For this report I calculated the mean nearest-neighbour distance, band gap and formation energy of 20 crystals of space group C2/m that contain oxygen with PBEsol, using the unnamed code, and the results are collected in the table. The mean atomic mass follows from the formula of each crystal and was not obtained from the calculations.

```
crystal     mean nearest-neighbour distance (Å)  band gap (eV)  formation energy (eV/atom)  mean atomic mass (u)
NaLiCO3                                    1.58          4.282                      −1.769                  15.0
Sc2Al2SiO8                                 1.85          3.804                      −3.079                  23.1
Sc2Ge2O7                                   1.81          4.311                      −2.604                  31.6
Li2Nb4O11                                  1.84          2.704                      −2.582                  33.0
KNbO3                                      2.08          3.511                      −2.511                  36.0
Li5In3O4                                   1.97          0.000                      −1.141                  36.9
Na5In3O4                                   2.32          0.000                      −0.984                  43.6
ZrHfGe2O8                                  1.93          2.056                      −2.394                  45.2
TiTaNbO6                                   1.97          0.000                      −2.828                  46.4
Ca2LaTaO6                                  2.10          3.413                      −3.142                  49.6
TaNbRuO6                                   1.98          0.000                      −2.218                  52.3
Y4PIO4                                     2.39          0.256                      −2.914                  57.7
BiFeO3                                     2.01          0.000                      −1.219                  62.6
Ba2YTaO6                                   2.16          3.581                      −3.268                  64.1
CaMg2Hg3O6                                 2.02          2.092                      −1.648                  65.5
Ca2MgHg3O6                                 2.04          2.259                      −1.725                  66.9
W2S5O                                      2.10          0.000                      −0.412                  68.0
In4PIO4                                    2.27          0.000                      −0.985                  68.1
In3Ag5O4                                   2.28          0.000                      −0.291                  79.0
Bi8TeSe3O8                                 2.51          0.217                      −1.001                 108.2
```

Crystals with a larger band gap mostly have a lower formation energy, though this is a tendency and not a strict rule. An example that breaks the pattern is CaMg2Hg3O6 compared with TiTaNbO6. Its band gap (2.092 eV) is larger than that of TiTaNbO6 (0.000 eV), and still its formation energy (−1.648 eV/atom) is higher than the −2.828 eV/atom of TiTaNbO6. The mean formation energy is −0.850 eV/atom among the 4 crystals that contain indium and −2.207 eV/atom among those that do not. The formation energy ranges from −3.268 eV/atom for Ba2YTaO6 to −0.291 eV/atom for In3Ag5O4.